Table below has 10 sheets that contain sulfur. Columns: energy above the bulk and ionisation energy. All values calculated with PBE+D3(BJ) in GPAW 26.7.0.

| crystal | form | energy above the bulk (J/m²) | ionisation energy (eV) |
|---|---|---|---|
| LaBiS2O | 2 layers | 0.686 | 5.13 |
| Pt2Se3S | single layer | 0.661 | 4.76 |
| PtS2 | 3 layers | 0.619 | 5.40 |
| WMoS4 | 4 layers | 0.565 | 5.23 |
| HfTiS4 | 3 layers | 0.470 | 6.02 |
| Hf4Se3S5 | 2 layers | 0.448 | 5.87 |
| Cu2WS4 | 2 layers | 0.430 | 5.70 |
| Bi2Se2S | 3 layers | 0.398 | 5.49 |
| Bi4Se5S | single layer | 0.396 | 5.89 |
| In3Se2S | 2 layers | 0.307 | 5.76 |

LaBiS2O has the highest energy above the bulk in the table, 0.686 J/m². In3Se2S has the lowest, 0.307 J/m². Energy above the bulk and ionisation energy tend to move in opposite directions here. There are exceptions.

One case that does not fit: HfTiS4 against Bi2Se2S. The energy above the bulk of HfTiS4 is higher (0.470 J/m² against 0.398 J/m²). Its ionisation energy is higher (6.02 eV against 5.49 eV). Average energy above the bulk: 0.442 J/m² over the 5 crystals that contain selenium, 0.554 J/m² over all others.